# Computed bulk modulus and elastic constant C11, crystals that contain antimony

Listed below are 9 crystals that contain antimony with their bulk modulus and elastic constant C11. All values were calculated with PET-MAD-S 1.6, using UPET.

| crystal | structure | bulk modulus (GPa) | C11 (GPa) |
|---|---|---|---|
| K2Ge2SbP | P3m1 | 33 | 64.6 |
| AlInSbAs | R3m | 52 | 91.8 |
| Si3Sb4 | I-43d | 37 | 44.0 |
| LaSb | rock salt | 47 | 116.0 |
| GaIn2Sb2N | P3m1 | 57 | 82.0 |
| Al5InSb4As2 | P3m1 | 54 | 95.2 |
| GaIn6Sb7 | R3m | 44 | 77.2 |
| Pb2SbBr | P4/mmm | 39 | 48.2 |
| Cu2AgSb | P3m1 | 83 | 116.7 |

The tendency is for the bulk modulus to be higher in crystals whose elastic constant C11 is higher. LaSb goes against this. Its elastic constant C11 is higher than that of GaIn2Sb2N (116.0 GPa against 82.0 GPa), yet its bulk modulus is lower (47 GPa against 57 GPa). Cu2AgSb has the highest elastic constant C11 in the table, at 116.7 GPa, and Si3Sb4 the lowest, at 44.0 GPa.